### Data on maximum shift of a host atom, outward shift of the neighbours and defect formation energy for oxygen vacancies

Values of maximum shift of a host atom, outward shift of the neighbours and defect formation energy are given for 13 oxygen vacancies. All were calculated with MACE-MPA-0 in MACE 0.3.16.

| crystal | crystal structure | defect | max. shift of a host atom (Å) | mean outward shift of neighbours (Å) | defect formation energy (eV) |
|---|---|---|---|---|---|
| Ba2CuO3 | Immm | O vacancy (next to 2 Cu), cell of 29 atoms | 0.220 | -0.04 | 1.919 |
| Sr2CuO3 | Immm | O vacancy (next to 1 Cu), cell of 29 atoms | 0.192 | 0.05 | 3.667 |
| NaInSO | Pmm2 | O vacancy, cell of 31 atoms | 0.228 | 0.00 | 3.676 |
| MgRh2O4 | spinel | O vacancy, cell of 27 atoms | 0.209 | -0.10 | 3.751 |
| SnSiO4 | P-42_1m | O vacancy (4-fold site), cell of 23 atoms | 0.698 | -0.20 | 4.163 |
| In2O3 | R-3c | O vacancy, cell of 39 atoms | 0.136 | 0.02 | 4.219 |
| MgZn2O3 | P3m1 | O vacancy (site 4 of 6), cell of 35 atoms | 0.309 | -0.25 | 4.236 |
| AlGa2InO6 | Cm | O vacancy (next to 2 Al, 1 Ga and 1 In), cell of 29 atoms | 0.317 | -0.01 | 4.810 |
| Mg2Zn3O5 | Imm2 | O vacancy (site 2 of 3), cell of 29 atoms | 0.314 | -0.15 | 5.297 |
| MgZnO2 | P3m1 | O vacancy (next to 3 Mg and 1 Zn), cell of 35 atoms | 0.369 | -0.10 | 5.904 |
| ZrHfO4 | P2_1 | O vacancy (site 3 of 4), cell of 23 atoms | 0.137 | 0.08 | 6.087 |
| Y2TaNbO8 | C2 | O vacancy (site 1 of 4), cell of 23 atoms | 0.166 | 0.01 | 6.103 |
| SmClO | P4/nmm | O vacancy, cell of 23 atoms | 0.054 | 0.05 | 6.759 |

Crystals with a larger maximum shift of a host atom tend to have a smaller outward shift of the neighbours. The tendency does not hold in every case. Compare the O vacancy in MgZnO2 and the O vacancy in MgZn2O3: the former has the larger maximum shift of a host atom (0.369 Å against 0.309 Å), but its outward shift of the neighbours is larger (-0.10 Å against -0.25 Å). Likewise, the O vacancy in AlGa2InO6 has a larger maximum shift of a host atom than the O vacancy in MgRh2O4 (0.317 Å and 0.209 Å), but a larger outward shift of the neighbours (-0.01 Å and -0.10 Å). The O vacancy in AlGa2InO6 and the O vacancy in Mg2Zn3O5 have nearly the same maximum shift of a host atom (0.317 Å and 0.314 Å), but their outward shift of the neighbours differs clearly: -0.01 Å and -0.15 Å. Among the 3 crystals that contain zinc, the outward shift of the neighbours averages -0.17 Å. The other crystals average -0.01 Å. Across the table, the outward shift of the neighbours ranges from -0.25 Å for the O vacancy in MgZn2O3 to 0.08 Å for the O vacancy in ZrHfO4.

Neutral defects only. The reference for exchanged atoms is the pure elements.